## The work function and density of states near the Fermi level of films with (11-20) faces

We calculated the work function and density of states near the Fermi level of 10 films with (11-20) faces with LDA in GPAW 26.7.0. The table reports the results. The calculations start from structures relaxed with another method, r2SCAN.

```
crystal        crystal structure   film  work function (eV)  DOS within 0.2 eV of the Fermi level (states/eV per atom)
Ag2F(11-20)            CdI2 type  7.4 Å                 4.8                                                       0.14
InAgSn(11-20)               P3m1  8.7 Å                 4.4                                                       0.37
WSiC2(11-20)                 R3m  9.3 Å                 4.9                                                       0.40
ZrBeB(11-20)               P-6m2  6.8 Å                 3.9                                                       0.61
MoP(11-20)               WC type  8.0 Å                 4.8                                                       0.96
HfBe2(11-20)              P6/mmm  7.5 Å                 4.4                                                       1.01
SrZrPI(11-20)                R3m  4.0 Å                 3.0                                                       1.21
HfSe(11-20)              WC type  3.5 Å                 4.4                                                       1.34
PtRu(11-20)              WC type  6.9 Å                 5.3                                                       1.55
ZrTi2(11-20)               P-6m2  9.4 Å                 4.4                                                       1.62
```

Of all crystals in the table, ZrTi2(11-20) has the highest density of states near the Fermi level, at 1.62 states/eV per atom. The lowest density of states near the Fermi level belongs to Ag2F(11-20), at 0.14 states/eV per atom. The density of states near the Fermi level and the work function show no clear relation in this table.